Density of states near the Fermi level and distance to the site's neighbours of point defects in crystals that contain tungsten

For 6 point defects in crystals that contain tungsten, we calculate the density of states near the Fermi level and distance to the site's neighbours with HSEsol, running the calculations in the unnamed plane-wave code, and collect the results in the table below.

| crystal | crystal structure | defect | DOS within 0.4 eV of the Fermi level (states/eV per atom) | mean distance to neighbours (Å) |
|---|---|---|---|---|
| Al2WMo5 | P-4m2 | Ti-doped, cell of 32 atoms | 0.314 | 2.85 |
| Ta15W | Pm-3m | Zr-doped, cell of 32 atoms | 1.035 | 2.93 |
| WSi2 | I4/mmm | Mg-doped, cell of 48 atoms | 0.165 | 2.65 |
| NbWSi2C4 | P3m1 | B-doped, cell of 32 atoms | 0.242 | 2.09 |
| Rh2WO6 | P4_2/mnm | Cr-doped, cell of 36 atoms | 0.034 | 1.92 |
| WN | WC type | Cl-doped, cell of 36 atoms | 0.369 | 2.35 |

No crystal here has a distance to the site's neighbours above that of Zr-doped Ta15W, 2.93 Å, and none falls below that of Cr-doped Rh2WO6, 1.92 Å. Crystals with a larger distance to the site's neighbours mostly have a higher density of states near the Fermi level as well. The trend does not hold for Ti-doped Al2WMo5 and Cl-doped WN. The distance to the site's neighbours of Ti-doped Al2WMo5 (2.85 Å) exceeds that of Cl-doped WN (2.35 Å), while the density of states near the Fermi level of Ti-doped Al2WMo5 (0.314 states/eV per atom) is lower than the 0.369 states/eV per atom of Cl-doped WN.